The table lists the volume per atom, effective hole mass, effective electron mass and band gap of 10 crystals of space group C2/m that contain selenium, calculated with rev-vdW-DF2 in VASP.

| crystal | volume per atom (Å³) | hole mass (mₑ) | electron mass (mₑ) | band gap (eV) |
|---|---|---|---|---|
| AlSe | 25.74 | 0.41 | 0.418 | 1.26 |
| Ga2Se5 | 24.89 | 0.74 | 0.183 | 0.96 |
| Ga2SeS | 23.45 | 0.27 | 0.136 | 0.94 |
| W2Te3Se | 24.36 | 1.62 | 0.471 | 0.76 |
| WMoTeSe3 | 21.79 | 1.23 | 0.540 | 0.69 |
| GePSe3 | 25.48 | 0.42 | 0.196 | 0.63 |
| GaSe | 24.89 | 0.29 | 0.231 | 0.51 |
| As2Se3 | 23.77 | 0.26 | 0.110 | 0.51 |
| In2TeSe | 29.43 | 0.22 | 0.134 | 0.41 |
| Bi6Te7Se2 | 33.66 | 0.11 | 0.099 | 0.31 |

The effective electron mass ranges from 0.099 mₑ for Bi6Te7Se2 to 0.540 mₑ for WMoTeSe3. Crystals with a larger effective electron mass mostly have a larger effective hole mass as well. AlSe and Ga2Se5 go against this tendency: AlSe has the larger effective electron mass (0.418 mₑ against 0.183 mₑ), yet its effective hole mass is smaller (0.41 mₑ against 0.74 mₑ).